This table gathers calculated values of the gap between filled and empty levels and defect formation energy for 11 point defects in crystals that contain chlorine. All of them come from PBEsol calculations run in GPAW.

| crystal | crystal structure | defect | gap between filled and empty levels (eV) | defect formation energy (eV) |
|---|---|---|---|---|
| Sr4CaCl10 | Immm | Ca-on-Sr antisite (site 2 of 2), cell of 30 atoms | 5.11 | 0.5 |
| Li2BrCl | P3m1 | Cl vacancy, cell of 35 atoms | 0.82 | 4.6 |
| Cs2GeCl6 | Fm-3m | Ge vacancy, cell of 35 atoms | 0.69 | 7.0 |
| Li6ZnCl8 | Fm-3m | Cl interstitial, cell of 31 atoms | 0.41 | 2.2 |
| CsRbPdCl6 | F-43m | Cl vacancy, cell of 35 atoms | 0.39 | 1.2 |
| Ba2CuClO2 | R-3m | Cl vacancy, cell of 23 atoms | 0.30 | 4.5 |
| CsAuCl3 | I4/mmm | Cs vacancy, cell of 29 atoms | 0.00 | 4.7 |
| MnBiS2Cl | C2/m | S-on-Cl antisite, cell of 30 atoms | 0.00 | 0.9 |
| CsTlICl | P4mm | Cs vacancy, cell of 31 atoms | 0.00 | 3.6 |
| Ca3AsCl3 | Pm-3m | Cl-on-As antisite, cell of 28 atoms | 0.00 | 0.8 |
| Cs2NaCl3 | P-3m1 | Na vacancy, cell of 23 atoms | 0.00 | 4.8 |

No clear connection between the gap between filled and empty levels and the defect formation energy can be seen in these results.

The defects are neutral, and their energies refer to atoms exchanged with the pure elements.